### Computed formation energy, Young's modulus and mean nearest-neighbour distance of crystals of space group P6_3/mmc

The formation energy, Young's modulus and mean nearest-neighbour distance shown here were obtained from PBEsol calculations in CP2K 2026.2 for 6 crystals of space group P6_3/mmc.

| crystal | formation energy (eV/atom) | Young's modulus (GPa) | mean nearest-neighbour distance (Å) |
|---|---|---|---|
| Ta2PC | -0.877 | 401 | 2.290 |
| AlN | -1.423 | 303 | 1.915 |
| Hf2SN2 | -1.997 | 215 | 2.232 |
| LaNbGe3 | -0.611 | 164 | 2.734 |
| AlInS3 | -0.806 | 86 | 2.424 |
| AlInSe3 | -0.539 | 58 | 2.570 |

Ta2PC came out with the highest Young's modulus, 401 GPa, and AlInSe3 with the lowest Young's modulus, 58 GPa. When the crystals were compared, those with a higher Young's modulus mostly had a lower formation energy. The trend was broken by Ta2PC and Hf2SN2: although the Young's modulus of Ta2PC (401 GPa) was higher than that of Hf2SN2 (215 GPa), its formation energy (-0.877 eV/atom) was higher than that of Hf2SN2 (-1.997 eV/atom). Splitting the table into the 3 crystals that contain aluminium and the rest gave a mean Young's modulus of 149 GPa for the first group and 260 GPa for the second.